A table of energy above the bulk and mean nearest-neighbour distance for sheets that contain hafnium

We calculated the energy above the bulk and mean nearest-neighbour distance of 13 sheets that contain hafnium with PET-OMat-S+D3(BJ), using UPET 0.3.1. The results are shown in the table below.

```
crystal            form  energy above the bulk (J/m²)  mean nearest-neighbour distance (Å)
ZrHf2Se6       2 layers                          0.45                                2.671
HfSn2S6        2 layers                          0.35                                2.561
HfTiS4         2 layers                          0.47                                2.447
Hf3SeS5        2 layers                          0.42                                2.545
HfSn2Se6   single layer                          0.36                                2.700
HfSn3S8        2 layers                          0.34                                2.566
Hf2TiSnS8  single layer                          0.39                                2.493
Hf2TiS6        2 layers                          0.44                                2.475
Hf2Se3S        2 layers                          0.43                                2.612
HfSn2Se5S      2 layers                          0.37                                2.661
Hf3Se5S    single layer                          0.41                                2.624
Zr3HfSe8       2 layers                          0.37                                2.593
ZrHfSe4        4 layers                          0.47                                2.672
```

Sorting the crystals by energy above the bulk does not bring any order into the mean nearest-neighbour distance. In this table, the two properties are not clearly related. Taking the mean energy above the bulk over the 5 crystals that contain tin gives 0.36 J/m². For the remaining crystals, the mean is 0.43 J/m².